# Calculated density of states near the Fermi level and mean nearest-neighbour distance of crystals of two elements

Listed here are 9 crystals of two elements together with their density of states near the Fermi level and mean nearest-neighbour distance. All values were obtained from revPBE calculations carried out in ABINIT.

```
crystal    structure  DOS within 0.2 eV of the Fermi level (states/eV per atom)  mean nearest-neighbour distance (Å)
NbP        NiAs type                                                      0.452                                 2.55
WN           WC type                                                      0.530                                 2.21
MgAu       CsCl type                                                      0.286                                 2.89
BeAl            R-3m                                                      0.285                                 2.52
CaSi2      CdI2 type                                                      0.174                                 2.63
TaN          WC type                                                      0.033                                 2.24
LuMg3     Cu3Au type                                                      0.787                                 3.28
NbP      zinc blende                                                      1.116                                 2.43
ZrW2     cubic Laves                                                      0.466                                 2.87
```

No clear relation between the mean nearest-neighbour distance and the density of states near the Fermi level is apparent in this table. The highest density of states near the Fermi level belongs to NbP (zinc blende) (1.116 states/eV per atom), the lowest to TaN (0.033 states/eV per atom).